## Maximum zone-centre phonon frequency without LO shift, density, mean nearest-neighbour distance and minimum optical phonon frequency calculated for crystals that contain iron

Calculations with SevenNet-l3i5 in SevenNet 0.13.0 give the maximum zone-centre phonon frequency without LO shift, density, mean nearest-neighbour distance and minimum optical phonon frequency of the 12 crystals that contain iron listed in the table below.

```
crystal     structure  max. phonon at Γ, no LO shift (cm⁻¹)  density (g/cm³)  mean nearest-neighbour distance (Å)  min. optical phonon at Γ (cm⁻¹)
Ca2FeTeO6       Fm-3m                                 734.8              4.6                                2.124                           −232.6
FePb2TeO6       Fm-3m                                 709.1              8.5                                2.151                           −166.2
Fe2WB3           Amm2                                 707.6             10.2                                1.983                            108.7
BaHfFe2O6          R3                                 643.9              6.7                                2.058                            108.2
FeRuBi2O6          R3                                 529.4              8.7                                2.100                             77.7
BaCaFe2O6      P4/mmm                                 471.2              5.2                                2.111                            −70.6
Fe3Co10Pt        P3m1                                 382.5             10.1                                2.438                             34.5
Fe4TeSe3         Pmm2                                 332.8              7.5                                2.502                            −57.0
V6FePt           Pm-3                                 253.7              8.8                                2.400                            111.2
Fe2Ni5Pt       P4/mmm                                 252.2             10.6                                2.508                             88.1
Ta2MnFe        P4/mmm                                 248.6             14.0                                2.622                             71.5
FePd3      Cu3Au type                                 214.0             10.5                                2.756                            116.8
```

On the whole, the mean nearest-neighbour distance is smaller where the maximum zone-centre phonon frequency without LO shift is higher. This is a tendency, not a strict law. One departure from the rule is found in Ca2FeTeO6, whose maximum zone-centre phonon frequency without LO shift of 734.8 cm⁻¹ is higher than the 643.9 cm⁻¹ of BaHfFe2O6, while its mean nearest-neighbour distance of 2.124 Å is larger than the 2.058 Å of BaHfFe2O6. FePb2TeO6 and FeRuBi2O6 also do not follow the tendency. With 709.1 cm⁻¹, the maximum zone-centre phonon frequency without LO shift of FePb2TeO6 is higher than the 529.4 cm⁻¹ of FeRuBi2O6, while the mean nearest-neighbour distance of FePb2TeO6, 2.151 Å, is larger than that of FeRuBi2O6, 2.100 Å. The mean nearest-neighbour distance spans a range from 1.983 Å for Fe2WB3 up to 2.756 Å for FePd3. By convention, imaginary phonon frequencies are listed in the table as negative numbers. A structure with such a frequency is not stable in this form.